Effective hole masses for a set of crystals that contain indium

The table below lists the calculated effective hole masses of 6 crystals that contain indium, obtained with r2SCAN+D3(BJ) in the unnamed plane-wave code. All geometries come from an earlier relaxation with PBEsol. The mean atomic mass is not a calculated result: it follows directly from the formula.

```
crystal              hole mass (mₑ)  mean atomic mass (u)
Al3Ga4InSb8 (Pm)               0.11                  90.5
Al3Ga4InSb4As4 (Pm)            0.13                  78.8
AlIn4As3P2 (I-4m2)             0.15                  77.3
Ga2In3As2P3 (R3m)              0.16                  72.7
Al3Ga4InAs8 (Pm)               0.18                  67.1
Sc3InN4 (R-3m)                 0.41                  38.2
```

The effective hole mass ranges from 0.11 mₑ for Al3Ga4InSb8 up to 0.41 mₑ for Sc3InN4. Here the order by mean atomic mass is the order by effective hole mass turned around, for every crystal in the table.